The table below lists the calculated distance to the site's neighbours and change in volume per atom of 10 point defects in crystals that contain selenium. All values were obtained with PBE+D3(BJ) in VASP.

\begin{tabular}{lrrrr}
\hline
crystal & crystal structure & defect & mean distance to neighbours (Å) & change in volume (\%) \\
\hline
WSeS & P-3m1 & 25\% P & 2.43 & -2.59 \\
In2SeS & P-6m2 & N-doped, cell of 32 atoms & 2.16 & -2.41 \\
Sn2SeS3 & P3m1 & V-doped, cell of 24 atoms & 2.47 & -2.40 \\
Hf2Sn3Se3S7 & P3m1 & 4.76\% P & 2.57 & -1.26 \\
BiSbSe3 & Pnma & 25\% Sn & 2.99 & -0.89 \\
In4Se3S & P3m1 & Hg-doped, cell of 32 atoms & 2.66 & -0.82 \\
TiSn2Se6 & P-3m1 & 25\% In & 2.73 & -0.66 \\
Sc2TeSe2 & R3m & 7.14\% P, −1\% biaxial strain in the (0001) plane & 2.48 & -0.25 \\
ZrHf2SeS5 & P3m1 & I-doped, cell of 36 atoms & 2.92 & 0.85 \\
SnSeS & Cm & 25\% Bi & 2.79 & 2.40 \\
\hline
\end{tabular}

A larger change in volume per atom usually goes along with a larger distance to the site's neighbours, although the pattern is not strict. One departure from the rule concerns Sc2TeSe2 with 7.14% P and BiSbSe3 with 25% Sn. Although Sc2TeSe2 with 7.14% P has the larger change in volume per atom (-0.25 %, compared with -0.89 %), its distance to the site's neighbours of 2.48 Å is smaller than the 2.99 Å of BiSbSe3 with 25% Sn. The change in volume per atom ranges from -2.59 % for WSeS with 25% P to 2.40 % for SnSeS with 25% Bi.